# Maximum shift of a host atom and defect formation energy of tin interstitials

Below you'll find maximum shift of a host atom and defect formation energy for 12 tin interstitials. These are calculated values. I used GPAW with PBEsol.

```
crystal	crystal structure	defect	max. shift of a host atom (Å)	defect formation energy (eV)
Si4SnC5	I-4m2	Sn interstitial, cell of 51 atoms	1.18	10.87
Si2Ge3SnN8	C2	Sn interstitial, cell of 29 atoms	1.33	6.93
Si2GeSnC2	P3m1	Sn interstitial, cell of 25 atoms	2.11	3.69
SnSe	rock salt	Sn interstitial, cell of 33 atoms	0.34	3.09
Si2GeSn	Pmm2	Sn interstitial, cell of 33 atoms	2.32	3.07
Si3Ge2Sn	P3m1	Sn interstitial, +1% biaxial strain in the (0001) plane, cell of 25 atoms	2.77	2.93
Si4GeSn3	P-43m	Sn interstitial, cell of 33 atoms	2.61	2.89
Si5Ge6Sn	Pmm2	Sn interstitial, cell of 25 atoms	1.66	2.80
Cu2ZnSnS4	I-4	Sn interstitial, cell of 33 atoms	1.89	2.35
SiGe3Sn2	P3m1	Sn interstitial, cell of 25 atoms	1.64	2.33
CdCu2SnS4	I-42m	Sn interstitial, cell of 33 atoms	1.91	2.20
SiGe2SnO8	C2	Sn interstitial, cell of 25 atoms	0.66	0.82
```

The largest maximum shift of a host atom in the table belongs to the Sn interstitial in Si3Ge2Sn (2.77 Å). The smallest belongs to the Sn interstitial in SnSe (0.34 Å). I looked for a relation between defect formation energy and maximum shift of a host atom. In this table there isn't a clear one. Compare the Sn interstitial in SnSe and the Sn interstitial in Si2GeSn. Their defect formation energies are close, 3.09 eV and 3.07 eV. Their maximum shifts of a host atom, 0.34 Å and 2.32 Å, are clearly apart.